**Silicon-doped crystals: distance to the site's neighbours and maximum gap near the Fermi level**

The table gives distance to the site's neighbours and maximum gap near the Fermi level for 16 silicon-doped crystals, calculated with r2SCAN in VASP.

| crystal | crystal structure | defect | mean distance to neighbours (Å) | max. gap near the Fermi level (eV) |
|---|---|---|---|---|
| KNa2AsO4 | I-42m | Si-doped, cell of 32 atoms | 1.64 | 3.98 |
| Al3BN4 | P-42m | Si-doped, +2.4% biaxial strain in the (001) plane, cell of 32 atoms | 1.74 | 2.74 |
| InAlN2 | R3m | Si-doped, cell of 28 atoms | 1.77 | 1.66 |
| AlGaIn2N4 | I-4 | Si-doped, cell of 32 atoms | 1.78 | 1.43 |
| TaAlO4 | Cmmm | Si-doped, cell of 24 atoms | 1.81 | 1.38 |
| Sc3AlN4 | R-3m | Si-doped, cell of 32 atoms | 2.04 | 0.57 |
| BiVO4 | I4_1/a | Si-doped, cell of 24 atoms | 2.13 | 1.20 |
| Li2GePbS4 | I-42m | Si-doped, cell of 32 atoms | 2.13 | 2.64 |
| Li3SbS3 | R-3 | Si-doped, cell of 28 atoms | 2.15 | 1.44 |
| AuPS4 | I-4 | Si-doped, cell of 24 atoms | 2.15 | 1.36 |
| PtS | P4_2/mmc | Si-doped, cell of 32 atoms | 2.31 | 0.32 |
| Al3GaAs2P2 | Pm | Si-doped, cell of 32 atoms | 2.34 | 1.40 |
| Ga2AsP | P3m1 | Si-doped, cell of 32 atoms | 2.38 | 1.16 |
| Al5InAs6 | Cm | Si-doped, cell of 24 atoms | 2.43 | 1.11 |
| Al3Ga3Sb4As2 | Cm | Si-doped, cell of 24 atoms | 2.43 | 0.66 |
| CdTe | zinc blende | Si-doped, cell of 32 atoms | 2.56 | 0.98 |

Where the maximum gap near the Fermi level is larger, the distance to the site's neighbours is mostly smaller. An exception is Si-doped Al3GaAs2P2. Its maximum gap near the Fermi level, 1.40 eV, is larger than that of Si-doped Sc3AlN4, 0.57 eV, but its distance to the site's neighbours, 2.34 Å, is larger than the 2.04 Å of Si-doped Sc3AlN4.

Distance to the site's neighbours values of 2.43 Å for Si-doped Al5InAs6 and 2.31 Å for Si-doped PtS give another exception: the distance to the site's neighbours of Si-doped Al5InAs6 is larger, although its maximum gap near the Fermi level is larger (1.11 eV against 0.32 eV). Of all entries, Si-doped KNa2AsO4 has the largest maximum gap near the Fermi level (3.98 eV) and Si-doped PtS the smallest (0.32 eV). The maximum gap near the Fermi level averages 2.19 eV among the 3 crystals that contain oxygen and 1.34 eV among the rest.